Crystals of three elements: calculated maximum atomic spin moment and degree of spin polarisation near the Fermi level

The maximum atomic spin moment and degree of spin polarisation near the Fermi level of 6 crystals of three elements have been calculated with optB86b-vdW, using VASP. The results are collected in the following table. Before the values were calculated, the structures were relaxed with r2SCAN.

| crystal | max. spin moment of an atom (μB) | degree of spin polarisation (%) |
|---|---|---|
| BaCu3O4 (Cmmm) | 0.227 | 0.1 |
| Sr2VO4 (I4/mmm) | 0.751 | 82.7 |
| CoCu2Sn (Heusler) | 0.852 | 43.8 |
| BaNi3O4 (Cmmm) | 0.953 | 62.7 |
| SrRuO3 (I4/mcm) | 1.169 | 20.4 |
| ThFe2H2 (P6/mmm) | 2.082 | 18.3 |

The degree of spin polarisation near the Fermi level ranges from 0.1 % for BaCu3O4 to 82.7 % for Sr2VO4. The values show no evident connection between the maximum atomic spin moment and the degree of spin polarisation near the Fermi level.